### Calculated mean nearest-neighbour distance and density of crystals that contain caesium

This table gives mean nearest-neighbour distance and density for 8 crystals that contain caesium. The values are not measured. They were calculated with SevenNet-l3i5, using SevenNet 0.13.0. The column with the mean atomic mass was not calculated. It is obtained from the formula of each crystal.

```
crystal                     mean atomic mass (u)  mean nearest-neighbour distance (Å)  density (g/cm³)
CsW3O9 (P6/mmm)                            63.72                                2.058              7.2
Cs2CaHgF6 (Fm-3m)                          62.05                                2.488              5.2
Cs2HfCl6 (Fm-3m)                           73.00                                2.764              3.5
CsRbGa6 (Cm)                               79.59                                2.876              5.0
Cs2Au2I5Br (Fmm2)                         137.42                                2.943              5.3
Cs2HfI3Br3 (R3m)                          118.30                                3.038              4.5
CsPbCl3 (cubic perovskite)                 89.29                                3.107              3.9
CsCl (CsCl type)                           84.18                                3.652              3.7
```

The mean atomic mass and the mean nearest-neighbour distance tend to rise together: a higher mean atomic mass usually goes with a larger mean nearest-neighbour distance. Compare Cs2Au2I5Br and CsCl. Cs2Au2I5Br has the higher mean atomic mass, 137.42 u against 84.18 u. Its mean nearest-neighbour distance, however, is smaller: 2.943 Å against 3.652 Å. The largest mean nearest-neighbour distance in the table belongs to CsCl (3.652 Å), and the smallest to CsW3O9 (2.058 Å).